Crystals of space group R-3m and their formation energy and c-axis product of resistivity and mean free path

We calculated the formation energy and c-axis product of resistivity and mean free path of 11 crystals of space group R-3m with PBEsol, using Quantum ESPRESSO, and collected the results in the table.

```
crystal  formation energy (eV/atom)  c-axis product of resistivity and mean free path (×10⁻¹⁶ Ω m²)
Zr3C2                         -0.80                                                           43.74
Hf3C2                         -0.85                                                           28.14
Ti3C2                         -0.81                                                           26.57
Ag2Sn                          0.04                                                           12.25
InAg2                          0.02                                                           10.01
CdAg2                         -0.03                                                            9.66
Ta3C2                         -0.69                                                            9.14
GaInP2                        -0.04                                                            8.73
FeCo                           0.07                                                            7.12
IrRu                          -0.01                                                            4.35
CoIr                           0.06                                                            4.33
```

Among these crystals, CoIr has the smallest c-axis product of resistivity and mean free path (4.33 ×10⁻¹⁶ Ω m²) and Zr3C2 the largest (43.74 ×10⁻¹⁶ Ω m²). Crystals with a higher formation energy mostly have a smaller c-axis product of resistivity and mean free path.

An exception is Ag2Sn: its formation energy is higher than that of GaInP2 (0.04 eV/atom against -0.04 eV/atom), yet its c-axis product of resistivity and mean free path is larger (12.25 ×10⁻¹⁶ Ω m² against 8.73 ×10⁻¹⁶ Ω m²). Here a step down the group does not always shift the c-axis product of resistivity and mean free path the same way: Ti3C2 26.57 ×10⁻¹⁶ Ω m², Zr3C2 43.74 ×10⁻¹⁶ Ω m², Hf3C2 28.14 ×10⁻¹⁶ Ω m². With -0.80 eV/atom and -0.81 eV/atom, Zr3C2 and Ti3C2 are close in formation energy, yet their c-axis product of resistivity and mean free path is quite different, 43.74 ×10⁻¹⁶ Ω m² and 26.57 ×10⁻¹⁶ Ω m².